**Young's modulus and bulk modulus for a set of crystals that contain platinum**

Below are 15 crystals that contain platinum with their Young's modulus and bulk modulus. The values come from r2SCAN calculations run in the unnamed code.

```
crystal        structure  Young's modulus (GPa)  bulk modulus (GPa)
Pd3PtSe8             R-3                     42                96.1
NaPt2        cubic Laves                    193               138.7
Ti2NiPtGe2         P-4m2                    203               162.0
Cu6PtAs            Fm-3m                    130               162.1
Al6Cu3PtRu2       P4/mmm                    199               169.4
Ti2Pt2SiGe         P-4m2                    191               173.3
PdPtSi2           Pmn2_1                    201               177.2
PdPt3Si4              Pm                    200               183.1
Ti2CrPt          Heusler                    211               201.1
Al2Ni3Pt3           Fmmm                    278               220.0
Ta3AgPtW3           Pmmm                    210               250.7
Ti2Co3PtIr2         C2/m                    398               267.5
TaPt5               C2/m                    262               272.9
TaPt4               I4/m                    259               275.7
NiPtW2              Pmmm                    261               296.0
```

The Young's modulus mostly follows the bulk modulus. A higher bulk modulus usually comes with a higher Young's modulus. Not every crystal fits. Ti2Pt2SiGe has the higher bulk modulus (173.3 GPa, against 162.0 GPa for Ti2NiPtGe2) but the lower Young's modulus (191 GPa, against 203 GPa).

These results say nothing about whether each crystal can actually be made. Some are known only from calculations.